The densities of states near the Fermi level given here for 16 crystals that contain aluminium came from r2SCAN calculations run in VASP. The structures used here had first been relaxed with PBE. The mean atomic mass in the table was not a result of the calculations but followed from the formula.

| crystal | DOS within 0.2 eV of the Fermi level (states/eV per atom) | mean atomic mass (u) |
|---|---|---|
| Al4CoPt (I422) | 0.50 | 60 |
| Sr2AlIn2Pb (P3m1) | 0.50 | 107 |
| Al3NiAg (R3m) | 0.46 | 50 |
| AlW6 (Fmmm) | 0.44 | 161 |
| LaAlInAu3 (P2/m) | 0.43 | 145 |
| LaAlGaAu3 (P2/m) | 0.42 | 138 |
| Al3Ga2Ni5 (P4/mmm) | 0.40 | 51 |
| Al5Pt (P4/mmm) | 0.36 | 55 |
| Al3Cu2 (R-3m) | 0.30 | 42 |
| Al3Ag2 (C2/m) | 0.27 | 59 |
| Al3CuAg (R3m) | 0.27 | 50 |
| Al3NiPt (P3m1) | 0.20 | 67 |
| AlFe2B2 (Cmmm) | 0.15 | 32 |
| ZrAlB4 (Pmmm) | 0.15 | 27 |
| Al5CuMo2 (P4/mmm) | 0.10 | 49 |
| SrAl2Si2 (P-3m1) | 0.09 | 40 |

Where the density of states near the Fermi level was higher, the mean atomic mass was mostly higher too. Not every pair followed it. Al3NiAg had a higher density of states near the Fermi level than Al3NiPt (0.46 states/eV per atom against 0.20 states/eV per atom), but a mean atomic mass of 50 u, which was lower than the 67 u of Al3NiPt.